Calculated values of distance to the site's neighbours, maximum gap near the Fermi level and change in volume per atom for point defects in crystals that contain carbon

For 7 point defects in crystals that contain carbon, the distance to the site's neighbours, maximum gap near the Fermi level and change in volume per atom were calculated with HSE06 using the unnamed plane-wave code, and the results are given in the table.

```json
[
  {"crystal": "Si2CN4", "crystal structure": "Aea2", "defect": "Sn-doped, cell of 28 atoms", "mean distance to neighbours (Å)": 1.867, "max. gap near the Fermi level (eV)": 3.28, "change in volume (%)": -2.45},
  {"crystal": "Al6C3N2", "crystal structure": "R-3m", "defect": "Zn-doped, cell of 44 atoms", "mean distance to neighbours (Å)": 2.094, "max. gap near the Fermi level (eV)": 0.79, "change in volume (%)": 0.56},
  {"crystal": "SiC", "crystal structure": "R3m", "defect": "3.12% Ga", "mean distance to neighbours (Å)": 1.995, "max. gap near the Fermi level (eV)": 2.24, "change in volume (%)": 0.62},
  {"crystal": "AgCSN", "crystal structure": "Pnnm", "defect": "12.5% Se", "mean distance to neighbours (Å)": 1.815, "max. gap near the Fermi level (eV)": 3.34, "change in volume (%)": 1.35},
  {"crystal": "LiC2O2", "crystal structure": "C2/m", "defect": "Si-doped, cell of 50 atoms", "mean distance to neighbours (Å)": 1.551, "max. gap near the Fermi level (eV)": 3.01, "change in volume (%)": 1.56},
  {"crystal": "Y2CN2O2", "crystal structure": "P6_3/mmc", "defect": "Si-doped, cell of 42 atoms", "mean distance to neighbours (Å)": 1.566, "max. gap near the Fermi level (eV)": 3.29, "change in volume (%)": 1.81},
  {"crystal": "CuCSN", "crystal structure": "R3m", "defect": "Sb-doped, cell of 32 atoms", "mean distance to neighbours (Å)": 2.085, "max. gap near the Fermi level (eV)": 2.41, "change in volume (%)": 3.26}
]
```

Values of the maximum gap near the Fermi level range from 0.79 eV for Zn-doped Al6C3N2 to 3.34 eV for AgCSN with 12.5% Se. Crystals with a larger maximum gap near the Fermi level tend to have a smaller distance to the site's neighbours. One deviation is seen for AgCSN with 12.5% Se compared with Si-doped LiC2O2: the maximum gap near the Fermi level is larger for AgCSN with 12.5% Se (3.34 eV) than for Si-doped LiC2O2 (3.01 eV), whereas the distance to the site's neighbours of AgCSN with 12.5% Se (1.815 Å) is larger than that of Si-doped LiC2O2 (1.551 Å).